The table that follows gathers 14 crystals that contain aluminium together with their net spin moments per atom. The values are not measured but calculated, with r2SCAN as implemented in the unnamed plane-wave code. The mean atomic mass in the table is not a result of the calculations. It follows directly from the chemical formula.

<table>
<tr><th>crystal</th><th>structure</th><th>net moment per atom (μB)</th><th>mean atomic mass (u)</th></tr>
<tr><td>Al3FeCo4</td><td>Im-3m</td><td>0.625</td><td>47</td></tr>
<tr><td>TiAl10W</td><td>P312</td><td>0.099</td><td>42</td></tr>
<tr><td>MnAlCdAgO4</td><td>I-4</td><td>0.625</td><td>46</td></tr>
<tr><td>Al2Ni5Pt</td><td>I4/mmm</td><td>0.227</td><td>68</td></tr>
<tr><td>Na2AlNiF7</td><td>Imma</td><td>0.182</td><td>24</td></tr>
<tr><td>TiAlAg2</td><td>P4/mmm</td><td>0.306</td><td>73</td></tr>
<tr><td>MnAlFe2</td><td>Heusler</td><td>1.909</td><td>48</td></tr>
<tr><td>MnAl2Ni</td><td>P4/mmm</td><td>0.707</td><td>42</td></tr>
<tr><td>Mn6AlNi</td><td>Pm-3</td><td>2.816</td><td>52</td></tr>
<tr><td>AlFe2Sn</td><td>R-3m</td><td>0.991</td><td>64</td></tr>
<tr><td>Al2CoPd6</td><td>Cm</td><td>0.262</td><td>83</td></tr>
<tr><td>Al2NiPt5</td><td>I4/mmm</td><td>0.154</td><td>136</td></tr>
<tr><td>Al2Ni9Ge</td><td>P4/mmm</td><td>0.181</td><td>55</td></tr>
<tr><td>AlNi2O4</td><td>spinel</td><td>0.429</td><td>30</td></tr>
</table>

For these crystals, net spin moment per atom and mean atomic mass seem to vary independently of one another. If I take only the 4 crystals that contain manganese, the mean net spin moment per atom comes to 1.514 μB. The remaining crystals give a mean of 0.346 μB.